Calculations with SevenNet-l3i5 in SevenNet 0.13.0 supplied the Young's modulus, elastic constant C33 and elastic constant C12 shown below for 19 crystals that contain gold.

```
crystal      structure  Young's modulus (GPa)  C33 (GPa)  C12 (GPa)
Li4Mg2GaAu         R3m                     30      59.05         30
In3CuAu2         P-3m1                     33     111.58         63
InCoAu        P6_3/mmc                     34     257.01        138
AuPdSnSb          P3m1                     44     126.25         80
CuAu2Sn3          R-3c                     46     114.54         67
InNiAg2Au          R3m                     49     190.01         87
InAg2AuPd          R3m                     50     183.63         78
Cu3AuSn4         P-3m1                     51     110.82         69
AlAgAu             R3m                     51     198.62         85
Zr3Cu3AuPb2      P-62m                     59     127.66         83
Ni2AuSn          P-6m2                     65     188.25        151
Mn6GaAuC2       P4/mmm                     74     319.99        138
Mg2Cu3Au          R-3m                     80     137.27         75
AgAu2Pd          P-6m2                     82     216.17        126
Zr4Ti4Ag3Au       I4mm                     87     167.77         74
Au2C3I            R-3m                     95     135.81         90
Ni3AuSn2        P6/mmm                    100     209.52        113
Zr5AuSn3      P6_3/mcm                    112     164.74         79
LiTa2AuO6           R3                    137     211.42         70
```

As a rule, though not without exceptions, the crystals whose elastic constant C33 is higher also have the higher elastic constant C12. One exception is LiTa2AuO6: its elastic constant C33 of 211.42 GPa is higher than the 135.81 GPa of Au2C3I, but its elastic constant C12, 70 GPa, is lower than that of Au2C3I, 90 GPa.